The table lists maximum zone-centre phonon frequency without LO shift, minimum optical phonon frequency and mean nearest-neighbour distance for 9 crystals that contain hafnium, calculated with SevenNet-0 in SevenNet.

| crystal | structure | max. phonon at Γ, no LO shift (cm⁻¹) | min. optical phonon at Γ (cm⁻¹) | mean nearest-neighbour distance (Å) |
|---|---|---|---|---|
| HfSiC2 | Pmc2_1 | 769.79 | 74.99 | 1.947 |
| HfSnO4 | P-4m2 | 667.05 | -38.96 | 2.056 |
| HfSi2GeO8 | Immm | 922.31 | 70.07 | 1.842 |
| HfSi2GeO8 | Cm | 935.28 | -45.33 | 1.794 |
| HfSi2SnS8 | Pmmm | 436.59 | -250.98 | 2.390 |
| ScHfC2 | R-3m | 749.29 | 173.05 | 2.327 |
| HfTiRuN3 | Imm2 | 536.37 | 72.57 | 2.084 |
| HfTa5C6 | C2/m | 635.47 | 74.07 | 2.241 |
| Hf2SiPbO8 | P3m1 | 1024.15 | -86.98 | 1.821 |

The largest mean nearest-neighbour distance in the table belongs to HfSi2SnS8 (2.390 Å), the smallest to HfSi2GeO8 (Cm) (1.794 Å). Crystals with a larger mean nearest-neighbour distance tend to have a lower maximum zone-centre phonon frequency without LO shift, though not in every case. A departure from this pattern is seen for ScHfC2 and HfTiRuN3. Their mean nearest-neighbour distances are 2.327 Å and 2.084 Å, so ScHfC2 has the larger mean nearest-neighbour distance, but the maximum zone-centre phonon frequencies without LO shift are 749.29 cm⁻¹ and 536.37 cm⁻¹, so the maximum zone-centre phonon frequency without LO shift of ScHfC2 is higher. In the table of phonon frequencies below, a negative value stands for an imaginary frequency, which means that the structure is not stable in this form.